For 15 crystals of two elements, we calculated the elastic constants C11. The calculations used vdW-DF-cx and were carried out in SIESTA. The mean atomic mass is not a computed result. It follows directly from each formula.

```
crystal              mean atomic mass (u)  C11 (GPa)
MgSe (wurtzite)                     51.64       65.9
Rh2P (antifluorite)                 78.93      485.6
ZnSe (zinc blende)                  72.18       83.8
YPb3 (Cu3Au type)                  177.63       60.8
TiO2 (fluorite)                     26.62      622.5
TaRh3 (Cu3Au type)                 122.42      456.2
LuMg (CsCl type)                    99.64       55.9
ZnS (P6_3mc)                        48.72      115.8
ZnO (zinc blende)                   40.69      198.3
CdS (P6_3mc)                        72.23       87.6
NbIr3 (Cu3Au type)                 167.39      567.7
CoSi2 (fluorite)                    38.37      255.3
SnS2 (R-3m)                         60.94      123.2
Zn6Mo (Fm-3m)                       69.75      150.5
ScGa3 (Cu3Au type)                  63.53      140.4
```

The elastic constant C11 and the mean atomic mass do not follow each other in any obvious way.